All effective hole mass, band gap and effective electron mass values for the 11 crystals of three elements below were calculated in CP2K 2026.2 at the PBE+D3(BJ) level.

| crystal | structure | hole mass (mₑ) | band gap (eV) | electron mass (mₑ) |
|---|---|---|---|---|
| Zn4Te3Se | P-43m | 0.187 | 1.1 | 0.1 |
| AlIn2P3 | I-4m2 | 0.211 | 1.3 | 0.1 |
| LiAlTe2 | R3m | 0.417 | 0.4 | 0.1 |
| ZnHgI4 | P-4m2 | 0.591 | 1.5 | 0.2 |
| K3TeF | Pm-3m | 0.678 | 2.5 | 0.3 |
| CdH2O2 | P-3m1 | 1.180 | 1.6 | 0.3 |
| Si2SnC | Pmn2_1 | 0.244 | 0.4 | 0.3 |
| SnSeS | Cm | 0.594 | 0.6 | 0.4 |
| Rb3Na2Br5 | I4/mmm | 1.542 | 3.7 | 0.4 |
| CaCdF4 | P4/nmm | 1.243 | 2.4 | 0.6 |
| AgAuF4 | I4/mcm | 3.059 | 0.9 | 1.5 |

The effective hole mass and the effective electron mass tend to rise together: where the effective hole mass is larger, the effective electron mass is mostly larger too. This is not without exceptions. ZnHgI4, whose effective hole mass of 0.591 mₑ is larger than that of Si2SnC (0.244 mₑ), has an effective electron mass of 0.2 mₑ, which is smaller than the 0.3 mₑ of Si2SnC.